**Point defects in crystals that contain oxygen: maximum gap near the Fermi level and maximum atomic spin moment**

For 7 point defects in crystals that contain oxygen we have calculated the maximum gap near the Fermi level and maximum atomic spin moment with PBE, using GPAW, and the results are collected in the following table. The crystal structures had been relaxed beforehand with another method, LDA.

\begin{tabular}{lrrrr}
\hline
crystal & crystal structure & defect & max. gap near the Fermi level (eV) & max. spin moment of an atom (μB) \\
\hline
SiO2 & P4\_12\_12 & 25\% B & 6.0 & 0.143 \\
LiGaO2 & R-3m & Li vacancy, cell of 27 atoms & 4.4 & 0.067 \\
CsAlO2 & Fd-3m & Ge-doped, cell of 32 atoms & 3.8 & 0.147 \\
Ga3PO7 & R3m & Ga vacancy, cell of 32 atoms & 3.4 & 0.385 \\
Zn2Al3GaO8 & Cm & Zn vacancy (site 2 of 2), cell of 27 atoms & 2.8 & 0.286 \\
HfSn3O8 & C2/m & N-doped, cell of 24 atoms & 1.0 & 0.312 \\
NbAlO4 & Cmmm & As-doped, cell of 24 atoms & 0.6 & 0.297 \\
\hline
\end{tabular}

A larger maximum gap near the Fermi level mostly goes together with a smaller maximum atomic spin moment in this table, although some crystals depart from this. Exceptions exist, and the Ga vacancy in Ga3PO7 and As-doped NbAlO4 provide one. Although the Ga vacancy in Ga3PO7 has the larger maximum gap near the Fermi level of the two, 3.4 eV against 0.6 eV, its maximum atomic spin moment of 0.385 μB is larger than that of As-doped NbAlO4, 0.297 μB. Of all the crystals in the table, the Ga vacancy in Ga3PO7 has the largest maximum atomic spin moment, 0.385 μB, and the Li vacancy in LiGaO2 the smallest, 0.067 μB.